Volume per atom, density and minimum direct gap for a set of crystals of space group C2 that contain oxygen

Below, 9 crystals of space group C2 that contain oxygen are listed together with their volume per atom, density and minimum direct gap. All values were obtained from calculations with PBE in SIESTA 5.4.2.

```
crystal,volume per atom (Å³),density (g/cm³),minimum direct gap (eV)
TiSi2O6,14.27,2.587,4.260
ZrSi2O6,15.51,2.896,5.477
Zr2HfO6,25.29,3.333,4.691
Hf3GeO8,28.25,3.606,4.779
HfSi2O6,15.36,3.972,5.382
HfZnSi2O7,11.83,5.256,4.088
Zn2CdO3,13.74,5.864,0.310
LaTa2AlO8,13.35,6.796,3.456
Ta2ZnO6,12.84,7.517,4.107
```

In most cases, the volume per atom is larger where the minimum direct gap is larger. One departure is seen for ZrSi2O6, whose minimum direct gap of 5.477 eV is larger than the 4.779 eV of Hf3GeO8, while its volume per atom of 15.51 Å³ is smaller than the 28.25 Å³ of Hf3GeO8. Likewise, HfSi2O6 is found to have a larger minimum direct gap than Zr2HfO6, 5.382 eV as opposed to 4.691 eV, while its volume per atom is nevertheless smaller, with 15.36 Å³ for HfSi2O6 and 25.29 Å³ for Zr2HfO6. With 5.477 eV, the minimum direct gap of ZrSi2O6 is the largest in the table. That of Zn2CdO3, 0.310 eV, is the smallest. Averaged over the 3 crystals that contain zinc, the minimum direct gap is 2.835 eV, compared with 4.674 eV for the rest of the table.